Minimum direct gap and ionisation energy for films that contain cadmium

VASP was used with PBEsol to calculate the minimum direct gap and ionisation energy of the 9 films that contain cadmium tabulated below.

| crystal | crystal structure | film | minimum direct gap (eV) | ionisation energy (eV) |
|---|---|---|---|---|
| MgCd2S3(11-20) | P3m1 | 4.1 Å | 2.525 | 6.223 |
| MgCdTeS(11-20) | R3m | 6.5 Å | 1.914 | 5.731 |
| CdO(10-10) | wurtzite | 12.6 Å | 0.242 | 5.673 |
| MgCd2O3(11-20) | P3m1 | 5.1 Å | 1.273 | 5.531 |
| MgCd4Te3Se2(100) | I-4m2 | 4.5 Å | 1.842 | 5.400 |
| HgCdTe2(100) | Pmn2_1 | 4.6 Å | 1.905 | 5.378 |
| CdPbSeS(11-20) | R3m | 6.1 Å | 2.070 | 5.191 |
| Mg2ZnCdO4(001) | – | 12 Å, Cd at the surface | 0.637 | 4.505 |
| Li2CdSiO4(100) | C2/m | 9.6 Å | 2.214 | 2.967 |

Across these entries, minimum direct gap does not follow ionisation energy in any obvious way. The highest ionisation energy in the table belongs to MgCd2S3(11-20) (6.223 eV), and the lowest to Li2CdSiO4(100) (2.967 eV). The mean ionisation energy is 4.669 eV for the 4 crystals that contain oxygen and 5.585 eV for those that do not. MgCdTeS(11-20) (5.731 eV) and CdO(10-10) (5.673 eV) are almost matched in ionisation energy, yet their minimum direct gap differs noticeably, at 1.914 eV and 0.242 eV respectively.